Calculated band gap, density and effective electron mass of crystals that contain magnesium

The table lists the band gap, density and effective electron mass of 9 crystals that contain magnesium, calculated with AM05 in SIESTA.

| crystal | band gap (eV) | density (g/cm³) | electron mass (mₑ) |
|---|---|---|---|
| MgTiBi2O6 (R3) | 2.557 | 7.725 | 0.81 |
| MgHfBi2O6 (R3) | 2.895 | 8.795 | 0.70 |
| MgHfTiPbO6 (F-43m) | 1.862 | 7.286 | 0.46 |
| Mg3CdO4 (P3m1) | 1.228 | 3.908 | 0.30 |
| Mg3ZnSe4 (P4/mmm) | 0.474 | 4.662 | 0.23 |
| Mg2Zn2Te2SeS (Pm) | 1.280 | 4.175 | 0.16 |
| Mg3AsP (Cmme) | 0.425 | 2.576 | 0.11 |
| MgCd4HgSe6 (Cm) | 0.701 | 5.560 | 0.07 |
| Mg3Hg3Se5S (Cm) | 0.510 | 5.535 | 0.06 |

Crystals with a larger band gap tend to have a larger effective electron mass as well. MgCd4HgSe6 departs from this trend: its band gap of 0.701 eV exceeds the 0.474 eV of Mg3ZnSe4, yet its effective electron mass of 0.07 mₑ is smaller than the 0.23 mₑ of Mg3ZnSe4. The mean band gap is 2.135 eV among the 4 crystals that contain oxygen and 0.678 eV among the others. Among these crystals, the band gap of MgHfBi2O6 is largest, at 2.895 eV. That of Mg3AsP is smallest, at 0.425 eV.